Crystals of space group I4_1/amd: minimum direct gaps

The minimum direct gaps listed here for 11 crystals of space group I4_1/amd are calculated values. We obtained them with LDA in GPAW 26.7.0. The crystal structures were relaxed beforehand with a different method, r2SCAN. The mean atomic mass is included for reference. It follows from the formula and involves no calculation of the crystal.

```
crystal  minimum direct gap (eV)  mean atomic mass (u)
AuF                         0.39                 108.0
LiInS2                      1.45                  46.5
LiInO2                      2.53                  38.4
YPO4                        6.00                  30.6
MgZnO2                      3.14                  30.4
AuCl                        1.63                 116.2
LuVO4                       2.83                  48.3
BaAu2O2                     1.51                 112.7
ScPO4                       4.77                  23.3
CaZnO2                      2.96                  34.4
AuBr                        1.87                 138.4
```

Of the crystals listed, YPO4 has the largest minimum direct gap (6.00 eV) and AuF the smallest (0.39 eV). Across the table, a larger minimum direct gap tends to go with a lower mean atomic mass. AuBr and AuF go against this tendency. AuBr has the larger minimum direct gap of the two (1.87 eV against 0.39 eV), yet its mean atomic mass (138.4 u) is higher than that of AuF (108.0 u).